### Calculated electron affinity, ionisation energy and minimum direct gap of films that contain sulfur

We report the electron affinity, ionisation energy and minimum direct gap of 9 films that contain sulfur. The values were obtained from PBEsol calculations in VASP. Before these calculations, the structures were relaxed with r2SCAN, which is a different method.

```
crystal             crystal structure    film  electron affinity (eV)  ionisation energy (eV)  minimum direct gap (eV)
Cd3Se2S(100)                    I-4m2   8.6 Å                    4.40                    5.78                     1.38
HfTiS4(010)                        Pc  18.6 Å                    5.35                    6.00                     0.78
Cd3Hg2Se2S3(11-20)                R3m   8.6 Å                    4.58                    5.68                     1.10
Pb7SeS6(100)                     C2/m   8.6 Å                    4.02                    4.66                     0.69
BiS2(001)                        C2/m  22.0 Å                    3.91                    5.02                     1.35
MgS2(11-20)                      R-3m  21.9 Å                    4.12                    5.10                     1.10
AgGaS2(110)                     I-42d   8.2 Å                    4.26                    6.00                     1.82
CsCSN(100)                       Pnma  12.3 Å                    1.38                    5.57                     4.22
Pb5Se2S3(010)                    Immm  12.2 Å                    3.36                    4.52                     1.17
```

A higher ionisation energy generally goes with a larger electron affinity, although not in every case. The tendency does not hold for CsCSN(100) and Pb7SeS6(100). Although CsCSN(100) has a higher ionisation energy, 5.57 eV compared with 4.66 eV, its electron affinity of 1.38 eV is smaller than the 4.02 eV of Pb7SeS6(100).